# Results for crystals of two elements: density and mean nearest-neighbour distance

For this table we calculated the density and mean nearest-neighbour distance of 7 crystals of two elements, using MACE-MPA-0 as implemented in MACE. The mean atomic mass column needs no calculation of its own, since the formula fixes it.

| crystal | structure | density (g/cm³) | mean atomic mass (u) | mean nearest-neighbour distance (Å) |
|---|---|---|---|---|
| Ga2Se3 | C2/m | 5.248 | 75.3 | 2.4719 |
| Cu5Ag | P4/mmm | 9.007 | 70.9 | 2.5685 |
| CoCu2 | C2/m | 8.798 | 62.0 | 2.4523 |
| Al4Ir3 | C2/m | 9.231 | 97.8 | 2.5213 |
| TiAs | P6_3/mmc | 5.792 | 61.4 | 2.6107 |
| Ni3Sn | Fm-3m | 9.415 | 73.7 | 2.5655 |
| RuSe2 | Pa-3 | 7.888 | 86.3 | 2.5024 |

Among the crystals in the table, Ni3Sn has the highest density at 9.415 g/cm³, and Ga2Se3 has the lowest at 5.248 g/cm³. If you compare mean nearest-neighbour distance with density row by row, no consistent trend shows up.